We ran r2SCAN+D3(BJ) calculations in GPAW for 9 point defects in crystals that contain gallium. The table shows the resulting distance to the site's neighbours and change in volume per atom.

```
crystal   crystal structure                      defect  mean distance to neighbours (Å)  change in volume (%)
GaS                P6_3/mmc  Si-doped, cell of 32 atoms                             2.26                −0.708
Ga4Se3S                P3m1                    6.25% Si                             2.38                −0.532
AlGaAsN                  Pm                       25% S                             2.41                −0.360
Ga2AsP                P-4m2                      25% Ge                             2.43                 0.839
AlGa3Sb4              P-43m                      25% Ge                             2.47                −5.066
Al2GaAs3               P3m1  Sb-doped, cell of 24 atoms                             2.58                 1.986
Ga2SeS                  R3m  Sb-doped, cell of 28 atoms                             2.58                 1.570
GaInS2               P6_3mc                    12.5% Pb                             2.74                 2.776
GaSe               P6_3/mmc                      25% Bi                             2.78                 4.731
```

Of all entries, GaSe with 25% Bi has the largest change in volume per atom, 4.731 %. AlGa3Sb4 with 25% Ge has the smallest one, −5.066 %. A larger change in volume per atom mostly goes with a larger distance to the site's neighbours here. The tendency does not hold for Ga4Se3S with 6.25% Si compared with AlGa3Sb4 with 25% Ge. Ga4Se3S with 6.25% Si has the larger change in volume per atom, −0.532 % against −5.066 %. Its distance to the site's neighbours of 2.38 Å is still smaller than the 2.47 Å of AlGa3Sb4 with 25% Ge. Averaged over the 3 crystals that contain aluminium, the change in volume per atom is −1.147 %. For the rest it is 1.446 %.